Maximum zone-centre phonon frequency without LO shift, formation energy and volume per atom of crystals of two elements

Calculations with PET-OMAD-S, run in UPET 0.3.1, gave the maximum zone-centre phonon frequency without LO shift, formation energy and volume per atom of 7 crystals of two elements, which are listed in the table.

| crystal | max. phonon at Γ, no LO shift (cm⁻¹) | formation energy (eV/atom) | volume per atom (Å³) |
|---|---|---|---|
| WC (zinc blende) | 602 | 0.54 | 12.686 |
| Si5Pb3 (R3m) | 440 | 0.37 | 26.827 |
| AgMo3 (P2/m) | 243 | 0.34 | 15.565 |
| Ga9Pb (C2) | 185 | 0.04 | 19.395 |
| In3Cu2 (P-3m1) | 166 | 0.04 | 18.922 |
| SnSb (P4/mmm) | 121 | -0.03 | 28.203 |
| Ta4B3 (R3m) | 660 | -0.51 | 13.073 |

On the whole, the maximum zone-centre phonon frequency without LO shift was lower where the volume per atom was larger, although the tendency was not strict. Comparing Si5Pb3 with In3Cu2 went against the tendency: the volume per atom of Si5Pb3 was larger (26.827 Å³ against 18.922 Å³), yet its maximum zone-centre phonon frequency without LO shift was higher (440 cm⁻¹ against 166 cm⁻¹).